Below are the band gaps of 11 crystals of three elements. They were calculated, not measured. The method was PBE0-1/3, and the program was VASP 6.6.1. Structures were not relaxed in this step. They had been relaxed beforehand with r2SCAN. Mean atomic masses come from the formulas alone. No calculation was needed for them.

```
crystal   structure  band gap (eV)  mean atomic mass (u)
Mg3ZnO4        Cmmm          6.877                 25.29
Ca3ZnO4        Cmmm          6.116                 31.20
Al7As3P4        R3m          3.106                 38.40
CaCdO2       P4/nmm          3.891                 46.12
Sr3ZnO4        Cmmm          4.939                 49.03
Ba3P2S8       P-3m1          4.432                 56.19
Ca2MgSe3      P-3m1          4.406                 56.90
PbTiO3         P4mm          4.354                 60.61
Ba3As2S8      P-3m1          3.611                 62.95
Ca2MgTe3      P-3m1          3.584                 81.21
InAlSb2         R3m          2.104                 96.33
```

The band gap and the mean atomic mass tend to move in opposite directions. This holds for most entries. Ca2MgSe3 and Al7As3P4 go against this tendency. Ca2MgSe3 has the larger band gap, 4.406 eV against 3.106 eV. Yet its mean atomic mass is higher, 56.90 u against 38.40 u. The series Mg3ZnO4 6.877 eV, Ca3ZnO4 6.116 eV, Sr3ZnO4 4.939 eV differs in one element only. That element moves down its group, and the band gap drops with each step. The mean band gap is 5.977 eV for the 3 crystals that contain zinc. For the rest it is 3.686 eV.